Computed mean nearest-neighbour distance and surface energy across films that contain oxygen

Using SevenNet 0.13.0 with SevenNet-0+D3(BJ), we obtained the mean nearest-neighbour distance and surface energy of 8 films that contain oxygen, listed below.

```
crystal         crystal structure    film  mean nearest-neighbour distance (Å)  surface energy (J/m²)
V2O5(010)                    Pmmn  17.5 Å                               1.7198                  0.739
TiGeO4(010)                  Cmmm   6.4 Å                               1.8542                  0.864
La2SeO2(11-20)              P-3m1   4.0 Å                               2.3923                  0.917
HfSnO4(100)                  Cmmm   6.8 Å                               2.0150                  1.060
Sr2TiSnO6(100)               I4/m   8.4 Å                               2.0558                  1.315
SiO2(110)                  rutile   5.9 Å                               1.7065                  1.394
NbNO(010)                  P2_1/c   5.0 Å                               1.9094                  2.539
HfO2(010)                  P2_1/c   7.8 Å                               2.0128                  2.771
```

The mean nearest-neighbour distance is largest for La2SeO2(11-20) (2.3923 Å) and smallest for SiO2(110) (1.7065 Å). The surface energy does not follow the mean nearest-neighbour distance in any obvious way here. For HfSnO4(100) and HfO2(010), the mean nearest-neighbour distance is almost the same (2.0150 Å and 2.0128 Å), while the surface energy differs markedly (1.060 J/m² and 2.771 J/m²).